Computed values: mean nearest-neighbour distance and band gap of crystals that contain indium

Below are the mean nearest-neighbour distance and band gap of 10 crystals that contain indium. We calculated them with vdW-DF-cx, using SIESTA 5.4.2. Bear in mind that the mean atomic mass is not a computed value. The formula fixes it.

| crystal | structure | mean atomic mass (u) | mean nearest-neighbour distance (Å) | band gap (eV) |
|---|---|---|---|---|
| GaInO3 | Cm | 46.5 | 1.98 | 1.01 |
| InBiSO2 | I4mm | 77.6 | 2.40 | 0.24 |
| Zr10AlIn6Sn | P-31m | 97.0 | 2.90 | 0.00 |
| Sc2GaInSe6 | R3 | 74.8 | 2.63 | 1.06 |
| InGeTe3 | P-31m | 114.0 | 2.66 | 0.23 |
| AlGaIn2O6 | R3 | 42.2 | 1.97 | 1.88 |
| In3Ni | C2/m | 100.8 | 2.76 | 0.00 |
| GaIn4Sb4As | R3m | 109.1 | 2.74 | 0.00 |
| In4SiPb | R3m | 115.8 | 2.95 | 0.00 |
| Ga6In2Te3Se5 | P3m1 | 89.1 | 2.57 | 0.30 |

Crystals with a larger mean nearest-neighbour distance tend to have a smaller band gap. The rule is not strict. Sc2GaInSe6 is an exception. Its mean nearest-neighbour distance is larger than that of InBiSO2 (2.63 Å against 2.40 Å). Yet its band gap is larger: 1.06 eV against 0.24 eV.